### Calculated electronic permittivity and elastic constant C13 of crystals that contain oxygen

For 13 crystals that contain oxygen, the electronic permittivity and elastic constant C13 were calculated with r2SCAN, using the unnamed code, and are collected in the table.

| crystal | structure | electronic relative permittivity | C13 (GPa) |
|---|---|---|---|
| SiO2 | rutile | 3.258 | 196 |
| GeO2 | rutile | 4.008 | 179 |
| SnO2 | rutile | 4.116 | 152 |
| ZrO2 | P4_2/mnm | 4.670 | 150 |
| ZrGeO4 | I4_1/a | 4.529 | 140 |
| AlGaO3 | R3c | 3.524 | 127 |
| Al2O3 | R-3c | 3.058 | 120 |
| ZnSnO3 | R-3 | 4.254 | 101 |
| ScGaO3 | R-3c | 4.525 | 92 |
| BaWO4 | I4_1/a | 3.267 | 44 |
| SrO | NiAs type | 3.618 | 32 |
| GeO2 | P3_121 | 2.949 | 25 |
| LiNbO3 | R-3 | 4.153 | 19 |

Across the table, the elastic constant C13 shows no clear dependence on the electronic permittivity. The elastic constant C13 decreases steadily down the group in the series SiO2 196 GPa, GeO2 (rutile) 179 GPa, SnO2 152 GPa, in which only one element is varied.